Calculated mean nearest-neighbour distance and surface energy of films that contain magnesium

The table that follows reports the mean nearest-neighbour distance and surface energy of 14 films that contain magnesium, each calculated with PET-OMAD-S in UPET 0.3.1.

\begin{tabular}{lrrrr}
\hline
crystal & crystal structure & film & mean nearest-neighbour distance (Å) & surface energy (J/m²) \\
\hline
Mg5Cd(010) & C2/m & 9.5 Å & 3.03 & 0.76 \\
Mg2Sn(110) & antifluorite & 7.1 Å & 2.89 & 0.67 \\
Mg6SiGe2(001) & Immm & 6.7 Å & 2.72 & 0.86 \\
MgCd4Se4S(100) & Imm2 & 8.5 Å & 2.54 & 0.38 \\
MgSe(110) & zinc blende & 4.2 Å & 2.50 & 0.42 \\
Mg4CdS5(100) & I-4m2 & 4.0 Å & 2.37 & 0.50 \\
Mg2Zn2SeS3(11-20) & P3m1 & 3.9 Å & 2.32 & 0.38 \\
MgSnN2(11-20) & P-6m2 & 3.7 Å & 2.09 & 1.13 \\
MgHfN2(110) & I-42d & 5.1 Å & 2.00 & 1.81 \\
MgZnO2(11-20) & P3m1 & 9.8 Å & 1.93 & 1.25 \\
MgSc2GeO6(010) & P2\_1/c & 5.3 Å & 1.89 & 1.36 \\
MgTiO3(0001) & R-3 & 13.9 Å & 1.89 & 1.10 \\
MgTi2O5(001) & Cmcm & 15.2 Å & 1.85 & 1.28 \\
MgWO4(001) & P2/c & 7.5 Å & 1.85 & 1.30 \\
\hline
\end{tabular}

Averaged over the 3 crystals that contain selenium, the surface energy is 0.39 J/m², compared with 1.09 J/m² for the remaining ones. In general, the mean nearest-neighbour distance is smaller where the surface energy is higher, although the trend is not strict. An exception is Mg5Cd(010): its surface energy is higher than that of Mg2Zn2SeS3(11-20) (0.76 J/m² against 0.38 J/m²), yet its mean nearest-neighbour distance is larger (3.03 Å against 2.32 Å).